Calculated Fermi velocity and density of states near the Fermi level across elemental crystals

We computed Fermi velocity and density of states near the Fermi level with LDA in PySCF for 15 elemental crystals, and the table gives the results. The crystal structures had been relaxed beforehand, using r2SCAN.

```
crystal	structure	mean Fermi velocity (×10⁵ m/s)	DOS within 0.2 eV of the Fermi level (states/eV per atom)
Ag	fcc	14.18	0.27
Au	fcc	13.64	0.28
Au	R-3m	13.01	0.29
Au	hcp	13.31	0.29
Al	P6_3/mmc	12.83	0.40
Sn	hcp	12.38	0.51
Sn	I4/mmm	14.90	0.54
Ir	P4_2/mnm	3.76	1.01
Ir	hcp	5.63	1.11
W	fcc	4.92	1.21
Zr	fcc	4.81	1.52
La	fcc	4.27	1.71
Pt	fcc	4.31	1.83
La	hcp	3.64	1.86
La	bcc	3.21	2.68
```

The Fermi velocity runs from 3.21 ×10⁵ m/s for La (bcc) up to 14.90 ×10⁵ m/s for Sn (I4/mmm). As a rule, crystals with a higher density of states near the Fermi level here have a lower Fermi velocity, though not every pair follows it.

The tendency does not hold for Sn (I4/mmm) compared with Au (R-3m). Although the density of states near the Fermi level of Sn (I4/mmm) is higher, at 0.54 states/eV per atom against 0.29 states/eV per atom, its Fermi velocity of 14.90 ×10⁵ m/s is higher than the 13.01 ×10⁵ m/s of Au (R-3m). A further counterexample: Zr has a higher density of states near the Fermi level than Ir (P4_2/mnm), 1.52 states/eV per atom compared with 1.01 states/eV per atom, and still its Fermi velocity (4.81 ×10⁵ m/s) is higher than that of Ir (P4_2/mnm) (3.76 ×10⁵ m/s). The 3 crystals that contain lanthanum have a mean Fermi velocity of 3.71 ×10⁵ m/s, and the others one of 9.81 ×10⁵ m/s.